Debye temperature and bulk modulus of crystals that contain aluminium, calculated values

Calculations with CHGNet 0.3.0 in the chgnet package supply the Debye temperature and bulk modulus of the 11 crystals that contain aluminium shown below.

```
crystal               elastic Debye temperature (K)  bulk modulus (GPa)
Al2Au (antifluorite)                            103                 106
LaAl2 (cubic Laves)                             189                  63
AlP (wurtzite)                                  234                  82
Al3InP4 (P-43m)                                 257                  68
InAlN2 (Pmn2_1)                                 441                 151
La3Al2FeO9 (P4/mmm)                             541                 178
Sr2VAlO6 (Fm-3m)                                566                 156
AlFeO3 (R3c)                                    632                 154
SrTiAl2O6 (P4/mmm)                              693                 205
Al2O3 (C2/m)                                    719                 165
Al2O3 (R-3)                                     812                 164
```

At the upper end of the range in bulk modulus stands SrTiAl2O6, with 205 GPa. At the lower end stands LaAl2, with 63 GPa. As a rule, the Debye temperature and the bulk modulus rise together in this table, although individual crystals may depart from this. An exception is found in Al3InP4 and Al2Au. The Debye temperature of Al3InP4 is higher (257 K against 103 K), but its bulk modulus, at 68 GPa, is lower than that of Al2Au, at 106 GPa. A further exception is found in AlFeO3 and La3Al2FeO9: AlFeO3 has the higher Debye temperature (632 K against 541 K), yet its bulk modulus (154 GPa) is lower than that of La3Al2FeO9 (178 GPa).